MACE-MPA-0+D3(BJ) calculations in MACE give the distance to the site's neighbours and change in volume per atom shown below for 7 point defects in crystals that contain gallium.

```
crystal	crystal structure	defect	mean distance to neighbours (Å)	change in volume (%)
GaInO3	P6_3/mmc	25% Al	1.90	-1.59
Al3Ga2InN6	P3m1	16.7% Si	1.78	-1.00
GaS	R-3m	25% Al	2.35	-0.91
Al4GaSb2As3	Imm2	Si-doped, cell of 30 atoms	2.46	-0.78
AlGa5As2N4	P3m1	C-doped, cell of 36 atoms	1.98	-0.46
AlGaPN	P3m1	S-doped, cell of 36 atoms	2.34	0.39
GaAlAs2	P3m1	Sn-doped, cell of 48 atoms	2.60	0.46
```

Sn-doped GaAlAs2 shows the largest distance to the site's neighbours here (2.60 Å), while Al3Ga2InN6 with 16.7% Si shows the smallest (1.78 Å). Broadly, a crystal with a larger distance to the site's neighbours also has a larger change in volume per atom.

Compared with C-doped AlGa5As2N4, GaS with 25% Al has a larger distance to the site's neighbours (2.35 Å, 1.98 Å) and still a smaller change in volume per atom (-0.91 %, -0.46 %). With almost equal distances to the site's neighbours of 2.35 Å and 2.34 Å, GaS with 25% Al and S-doped AlGaPN still differ clearly in change in volume per atom: -0.91 % against 0.39 %.